The table below lists the volume per atom, density and minimum direct gap of 14 crystals that contain antimony, calculated with rev-vdW-DF2 in VASP. Keep in mind that the mean atomic mass comes straight from the formula, not from the calculations.

| crystal | structure | volume per atom (Å³) | density (g/cm³) | mean atomic mass (u) | minimum direct gap (eV) |
|---|---|---|---|---|---|
| GeBi3SbSe7 | P3m1 | 27.5 | 6.92 | 114.51 | 0.163 |
| Sb2TeSe2 | R-3m | 28.8 | 6.09 | 105.81 | 0.166 |
| PbBi2Sb2Te7 | P3m1 | 33.8 | 7.22 | 146.82 | 0.199 |
| CuSn2SbCl8 | P4mm | 26.9 | 3.63 | 58.86 | 0.458 |
| Ga3SbTe4Se2 | Pm | 28.2 | 5.88 | 99.93 | 0.473 |
| GaGe2SbS5 | P3m1 | 20.7 | 4.42 | 55.23 | 0.540 |
| ScGe2SbSe5 | P3m1 | 24.1 | 5.41 | 78.54 | 0.652 |
| ScPtSb | half-Heusler | 21.4 | 9.35 | 120.60 | 0.706 |
| Sb2Se3 | Pnma | 27.4 | 5.83 | 96.09 | 0.788 |
| HgSbI2N | Amm2 | 32.8 | 5.97 | 118.03 | 1.418 |
| KSbO2 | R-3m | 16.6 | 4.82 | 48.21 | 1.457 |
| SbSI | Pnma | 29.7 | 5.24 | 93.57 | 1.581 |
| CuSn2SbF8 | P4mm | 14.7 | 5.41 | 47.89 | 1.669 |
| AlSbO3 | P4mm | 11.5 | 5.66 | 39.35 | 2.031 |

Of all the crystals listed, ScPtSb comes out with the highest density (9.35 g/cm³), while CuSn2SbCl8 has the lowest (3.63 g/cm³). In general, where the density is higher, the mean atomic mass is higher too, with some exceptions.

AlSbO3 and CuSn2SbCl8 go against this: AlSbO3 has a density of 5.66 g/cm³ and CuSn2SbCl8 one of 3.63 g/cm³, but the mean atomic mass is 39.35 u for AlSbO3 and 58.86 u for CuSn2SbCl8, so that of AlSbO3 is lower. CuSn2SbCl8 is the less dense of the two even though its atoms are heavier. The reason is that they take up more room: 26.9 Å³ per atom against 11.5 Å³ for AlSbO3. Since density is mean atomic mass over volume per atom, the extra volume more than offsets the extra mass.